**A survey of band gap and density in crystals of three elements**

All entries in the table below, the band gap and density of 13 crystals of three elements, are results of calculations with SCAN0 performed in VASP.

```
crystal                band gap (eV)  density (g/cm³)
CdGeN2 (I-42d)                 3.056             6.90
LiAgTe (half-Heusler)          2.025             5.99
Al2HgTe4 (P-42m)               2.285             5.69
CdGeAs2 (I-42d)                1.286             5.64
LiAgSe (half-Heusler)          1.749             5.56
LaCuO2 (R-3m)                  4.861             5.46
Al2CdTe4 (P-42m)               3.109             4.98
ZnAl2Te4 (P-42m)               3.183             4.94
LiAgS (half-Heusler)           2.267             4.65
GaAlN2 (Cmmm)                  5.389             4.65
CdGeP2 (I-42d)                 2.628             4.65
Li2SnTe3 (Imm2)                1.958             4.44
CaAl2Te4 (P-42m)               2.804             3.93
```

Knowing the band gap of a crystal here tells us little about its density, since the two do not appear to be related in any clear way. Although CdGeN2 and Al2CdTe4 share nearly the same band gap (3.056 eV versus 3.109 eV), they differ clearly in density, at 6.90 g/cm³ and 4.98 g/cm³. Along CdGeN2 3.056 eV, CdGeP2 2.628 eV, CdGeAs2 1.286 eV, in which one element descends its group of the periodic table, the band gap goes down with every step.